### Volume per atom and density of crystals of space group P-3m1

Calculations with PBE in VASP provide the volume per atom and density of the 13 crystals of space group P-3m1 shown in the table below. The column of mean atomic mass is obtained from the formula of each crystal rather than from the calculations.

| crystal | volume per atom (Å³) | density (g/cm³) | mean atomic mass (u) |
|---|---|---|---|
| Tb4WO | 23.4 | 9.9 | 139 |
| CsMoPb4 | 30.1 | 9.7 | 176 |
| Zr4B | 20.7 | 6.0 | 75 |
| Si6As | 20.9 | 2.8 | 35 |
| MgZn2TeSe2 | 21.9 | 5.6 | 73 |
| Si3Se2 | 22.8 | 3.5 | 48 |
| Ti4Ge | 17.2 | 5.1 | 53 |
| Ti2C5 | 9.4 | 3.9 | 22 |
| Na2Pd | 22.7 | 3.7 | 51 |
| TiMoSe4 | 23.3 | 5.5 | 77 |
| IrSi4Ge2 | 20.4 | 5.2 | 64 |
| Mg2CdS3 | 18.8 | 3.8 | 43 |
| Nb2PdSe4 | 21.2 | 6.8 | 87 |

The volume per atom and the mean atomic mass rise together in most cases, though not in every pair of crystals. Si3Se2 departs from this tendency. Its volume per atom is larger than that of Zr4B (22.8 Å³ against 20.7 Å³), yet its mean atomic mass is lower (48 u against 75 u). The comparison of Si6As with Ti4Ge likewise departs from the trend. Here Si6As exhibits the larger volume per atom (20.9 Å³ versus 17.2 Å³), yet its mean atomic mass of 35 u is lower than the 53 u found for Ti4Ge. With a volume per atom of 23.4 Å³, Tb4WO closely matches TiMoSe4 (23.3 Å³), but the mean atomic mass of Tb4WO, 139 u, is clearly distinct from the 77 u of TiMoSe4. The densities obtained with PBE are usually slightly too low, since the method tends to give slightly larger volumes than measured.